The table below lists the elastic constant C13, elastic constant C12 and Young's modulus of 9 crystals that contain mercury, all calculated with LDA in CP2K.

```
crystal    structure  C13 (GPa)  C12 (GPa)  Young's modulus (GPa)
KHgSb       P6_3/mmc          9       38.1                     41
HgCdTe2         P3m1         31       38.5                     39
HgZnTe2         P3m1         32       38.4                     50
HgGeTeSe      P4/mmm         34       64.0                     76
Hg4TeSe3        P3m1         38       47.3                     38
Mg2HgSeS2       P3m1         39       46.9                     45
CdHgSeS          R3m         44       49.5                     44
Hg5Se2S3       I-4m2         56       40.5                     42
Hg2SeS          R-3m         68       65.8                     71
```

On the whole, the elastic constant C13 is higher where the elastic constant C12 is higher, although the trend is not strict. Among the departures from this tendency is HgGeTeSe. Its elastic constant C12 of 64.0 GPa exceeds the 40.5 GPa of Hg5Se2S3, whereas its elastic constant C13 (34 GPa) is lower than the 56 GPa found for Hg5Se2S3.